Here we look at 6 crystals that contain aluminium. Their volume per atom and density, given in the table, come from calculations with PET-OMAD-S carried out in UPET. The mean atomic mass is simply obtained from the formula of each crystal, not from the calculations.

| crystal | structure | mean atomic mass (u) | volume per atom (Å³) | density (g/cm³) |
|---|---|---|---|---|
| Zn2Al3Ni5 | P4/mmm | 50.52 | 11.632 | 7.212 |
| SrAl2SnO6 | P4/mmm | 35.63 | 10.233 | 5.782 |
| AlGa2In2As5 | Imm2 | 77.07 | 24.883 | 5.143 |
| Al2GaSb3 | I-4m2 | 81.49 | 28.930 | 4.678 |
| Sc6Al3GaN10 | Amm2 | 28.02 | 10.267 | 4.532 |
| Al3Ga5As5P3 | P3m1 | 56.07 | 21.805 | 4.270 |

- Of all the crystals in the table, Al2GaSb3 has the largest volume per atom, 28.930 Å³, and SrAl2SnO6 the smallest, 10.233 Å³.
- Broadly speaking, the crystals with a larger volume per atom are also those with a higher mean atomic mass, though the link is a tendency rather than a rule.
- A case that runs against it is Sc6Al3GaN10, whose volume per atom of 10.267 Å³ exceeds the 10.233 Å³ of SrAl2SnO6, while its mean atomic mass of 28.02 u is lower than the value for SrAl2SnO6, 35.63 u.